**Computed lattice parameter a and band gap of crystals of space group P-62m that contain phosphorus**

Here is a table of 6 crystals of space group P-62m that contain phosphorus with their lattice parameter a and band gap, all calculated with r2SCAN in VASP.

| crystal | a (Å) | band gap (eV) |
|---|---|---|
| Mg4PCl5 | 7.404 | 3.393 |
| Mg4PBr5 | 7.747 | 2.603 |
| Mg4PI5 | 8.234 | 1.830 |
| CaAgP | 7.034 | 0.000 |
| TaP | 6.191 | 0.000 |
| Ni2P | 5.813 | 0.000 |

- On the whole, the lattice parameter a rises along with the band gap: where the band gap is larger, the lattice parameter a is usually larger too.
- Mg4PCl5 and Mg4PI5 are a case where the trend breaks. Although Mg4PCl5 has the larger band gap, at 3.393 eV versus 1.830 eV, its lattice parameter a is smaller, at 7.404 Å versus 8.234 Å.
- The band gap decreases step by step along Mg4PCl5 3.393 eV, Mg4PBr5 2.603 eV, Mg4PI5 1.830 eV, where one element goes down the group.